We calculated mean nearest-neighbour distance, net spin moment per atom and formation energy for 12 crystals that contain barium with PBEsol, using the unnamed plane-wave code, and put the results in the table below. The mean atomic mass is fixed by the formula alone and isn't an output of the calculations.

| crystal | structure | mean nearest-neighbour distance (Å) | net moment per atom (μB) | mean atomic mass (u) | formation energy (eV/atom) |
|---|---|---|---|---|---|
| Ba2VMnSb4 | I-4m2 | 2.970 | 0.544 | 108.45 | -0.45 |
| BaMn2Sn2 | I4/mmm | 2.862 | 0.000 | 96.93 | -0.14 |
| Ba2FeHgS4 | P4/mmm | 2.515 | 0.401 | 82.42 | -1.16 |
| Ba2Mn2As2O | P6_3/mmc | 2.455 | 1.369 | 78.63 | -1.01 |
| Ba2LaRuO6 | R-3 | 2.147 | 0.300 | 61.06 | -2.46 |
| BaMn2Al2 | I4/mmm | 2.741 | 0.000 | 60.23 | 0.26 |
| BaVS3 | P6_3/mmc | 2.539 | 0.129 | 56.89 | -1.46 |
| BaHfFe2O6 | P4/mmm | 2.007 | 0.408 | 52.35 | -2.03 |
| Ba2NaRuO6 | Fm-3m | 2.113 | 0.030 | 49.47 | -1.92 |
| Ba2GaFe3O8 | P3 | 1.982 | 1.071 | 45.71 | -1.80 |
| Ba2SrFe3O9 | P-3m1 | 2.083 | 0.696 | 44.92 | -2.05 |
| BaMnF6 | Fm-3m | 1.900 | 0.375 | 38.28 | -2.99 |

- The highest formation energy in the table belongs to BaMn2Al2, at 0.26 eV/atom, and the lowest to BaMnF6, at -2.99 eV/atom.
- Roughly speaking, crystals with a larger mean nearest-neighbour distance tend to have a higher formation energy too.
- Ba2LaRuO6 and Ba2GaFe3O8 don't follow the trend. The mean nearest-neighbour distance of Ba2LaRuO6 is 2.147 Å, that of Ba2GaFe3O8 1.982 Å, yet Ba2LaRuO6 has the lower formation energy: -2.46 eV/atom against -1.80 eV/atom.
- Take the 5 crystals that contain manganese: mean formation energy -0.87 eV/atom. The others: mean formation energy -1.84 eV/atom.

Not all of these crystals are known to be makeable. Some exist only on paper, and calculations like these don't settle the question.